The table gives density of states near the Fermi level and mean nearest-neighbour distance for 10 crystals that contain tin, calculated with PBEsol in VASP. The mean atomic masses are fixed by the formulas and were not calculated.

\begin{tabular}{lrrr}
\hline
crystal & DOS within 0.2 eV of the Fermi level (states/eV per atom) & mean nearest-neighbour distance (Å) & mean atomic mass (u) \\
\hline
Ge5Sn3 (P3m1) & 0.2 & 2.558 & 89.9 \\
CuAgSn2 (P3m1) & 0.4 & 2.734 & 102.2 \\
In4AgAuSn4 (C2) & 0.4 & 2.841 & 123.9 \\
Mn3Cu3Sn2 (P4mm) & 0.7 & 2.680 & 74.1 \\
CuAg5Sn2 (Pm) & 0.3 & 2.849 & 105.0 \\
Ba3Zr3Sn2C2 (P-4m2) & 0.6 & 2.617 & 94.7 \\
Cu3AgPd2Sn2 (R3m) & 0.3 & 2.613 & 93.6 \\
Ni3Cu3Sn2 (R3m) & 0.5 & 2.558 & 75.5 \\
Y2InPdSn4 (P4/mmm) & 0.5 & 3.112 & 109.2 \\
FeSn2 (I4/mcm) & 0.5 & 2.705 & 97.8 \\
\hline
\end{tabular}

Broadly, mean atomic mass rises with mean nearest-neighbour distance. Mn3Cu3Sn2 and Ge5Sn3 go against this tendency. The mean nearest-neighbour distance of Mn3Cu3Sn2 is 2.680 Å and that of Ge5Sn3 is 2.558 Å, but the mean atomic mass of Mn3Cu3Sn2, 74.1 u, is lower than that of Ge5Sn3, 89.9 u.